The net spin moment per atom and mean nearest-neighbour distance of the 7 crystals that contain manganese in the following table are calculated values, obtained with r2SCAN+rVV10 as implemented in VASP.

```
crystal           net moment per atom (μB)  mean nearest-neighbour distance (Å)
ScMnS2 (P4/mmm)                       1.10                               2.5893
MnSe (rock salt)                      0.00                               2.6983
CaMn2AsP (P3m1)                       0.00                               2.5571
MnSb2S4 (C2/m)                        0.71                               2.5109
MnAg (CsCl type)                      2.15                               2.7719
MnPS4 (C2/m)                          0.67                               2.0909
KMnBi (P4/nmm)                        0.00                               3.1011
```

Within this set, knowing the net spin moment per atom of a crystal says little about its mean nearest-neighbour distance.